# Computed density of states near the Fermi level, volume per atom and formation energy of crystals that contain niobium

The following table gives the density of states near the Fermi level, volume per atom and formation energy for 7 crystals that contain niobium. These values come from LDA calculations carried out in SIESTA. Unlike the other columns, the mean atomic mass is derived from the formula rather than calculated.

| crystal | structure | DOS within 0.2 eV of the Fermi level (states/eV per atom) | volume per atom (Å³) | formation energy (eV/atom) | mean atomic mass (u) |
|---|---|---|---|---|---|
| NbSi2 | I4/mmm | 0.31 | 14.268 | -0.544 | 49.7 |
| NbPd3 | I4/mmm | 0.46 | 14.612 | -0.484 | 103.0 |
| HfNbAlC | P-3m1 | 0.31 | 14.993 | -0.678 | 77.6 |
| Nb3Al5 | P4/mmm | 0.49 | 15.702 | -0.317 | 51.7 |
| NbWS4 | Cm | 0.46 | 17.348 | -1.231 | 67.5 |
| Nb3In | P4/mmm | 0.62 | 18.005 | -0.048 | 98.4 |
| TaNbSe5 | I4mm | 0.51 | 38.282 | -0.151 | 95.5 |

The volume per atom mostly increases together with the density of states near the Fermi level. NbPd3 departs from this trend. Its density of states near the Fermi level is higher than that of HfNbAlC (0.46 states/eV per atom against 0.31 states/eV per atom), yet its volume per atom is smaller (14.612 Å³ against 14.993 Å³). The volume per atom spans from 14.268 Å³ for NbSi2 to 38.282 Å³ for TaNbSe5.